Calculated Debye temperature and shear modulus across crystals that contain nitrogen

The table lists 10 crystals that contain nitrogen. For each one it gives the Debye temperature and shear modulus. All values were calculated with MACE-MPA-0 in MACE 0.3.16.

<table>
<tr><th>crystal</th><th>elastic Debye temperature (K)</th><th>shear modulus (GPa)</th></tr>
<tr><td>La4AsN3 (Pm-3m)</td><td>349.00</td><td>55.86</td></tr>
<tr><td>CrN (I4/mmm)</td><td>400.78</td><td>37.95</td></tr>
<tr><td>Al3GaP2N2 (Pm)</td><td>515.97</td><td>48.56</td></tr>
<tr><td>Zr3Si3N8 (Imm2)</td><td>525.14</td><td>60.44</td></tr>
<tr><td>NbSiCN (P4/mmm)</td><td>562.99</td><td>78.35</td></tr>
<tr><td>ZrCrSiN3 (P3m1)</td><td>574.40</td><td>82.73</td></tr>
<tr><td>Nb4CN3 (Cm)</td><td>620.71</td><td>137.03</td></tr>
<tr><td>YSc3In2N6 (Pmmm)</td><td>631.14</td><td>117.22</td></tr>
<tr><td>Ti2Cr2CN3 (Cmmm)</td><td>706.59</td><td>115.95</td></tr>
<tr><td>HfTi5N6 (C2/m)</td><td>712.78</td><td>150.38</td></tr>
</table>

Crystals with a higher shear modulus mostly have a higher Debye temperature as well. The rule is not strict, though. Nb4CN3 and Ti2Cr2CN3 go against the trend. The shear modulus is 137.03 GPa for Nb4CN3 and 115.95 GPa for Ti2Cr2CN3. But the Debye temperature is 620.71 K for Nb4CN3 and 706.59 K for Ti2Cr2CN3, so it is lower for Nb4CN3. The shear modulus ranges from 37.95 GPa for CrN up to 150.38 GPa for HfTi5N6.